**Crystals that contain selenium: elastic constant C44 and elastic constant C13**

This table holds elastic constant C44 and elastic constant C13 for 15 crystals that contain selenium. The calculations used PET-MAD-S 1.6+D3(BJ) as implemented in UPET 0.3.1.

| crystal | C44 (GPa) | C13 (GPa) |
|---|---|---|
| GaCuSe2 (I-42d) | 39 | 56.0 |
| Cd7Se3S4 (R3m) | 12 | 42.5 |
| Zn3Te2Se (I-4m2) | 36 | 41.8 |
| MgZnSe2 (P-6m2) | 29 | 36.3 |
| MgHgTeSe (R3m) | 14 | 29.3 |
| InSbSe3 (R3m) | 11 | 20.9 |
| BiAsTe2Se (R3m) | 19 | 20.6 |
| Ge4SeS7 (P3m1) | 11 | 12.6 |
| AlAsSe2S2 (P-4) | 9 | 11.3 |
| MoTeSe (P-6m2) | 13 | 11.2 |
| HfSn3SeS7 (P3m1) | 8 | 11.2 |
| Al2AsPSe4S4 (P-4) | 10 | 11.1 |
| GaInSe2 (P6_3mc) | 9 | 11.1 |
| Ge2SeS3 (P3m1) | 9 | 11.0 |
| Ga7InTe3Se5 (P3m1) | 9 | 9.8 |

The highest elastic constant C44 is found for GaCuSe2 (39 GPa), the lowest elastic constant C44 for HfSn3SeS7 (8 GPa). Crystals with a higher elastic constant C44 mostly have a higher elastic constant C13 as well. Not all crystals follow this. BiAsTe2Se has a higher elastic constant C44 than Cd7Se3S4, 19 GPa against 12 GPa. Its elastic constant C13, 20.6 GPa, is still lower than the 42.5 GPa of Cd7Se3S4. MoTeSe and InSbSe3 are also an exception. MoTeSe has the higher elastic constant C44 (13 GPa against 11 GPa), but its elastic constant C13 is lower: 11.2 GPa against 20.9 GPa. The 6 crystals that contain sulfur have a mean elastic constant C44 of 10 GPa. For the others, the mean is 20 GPa. Calculations like these cannot tell whether each crystal can be made. Some of them exist only on paper.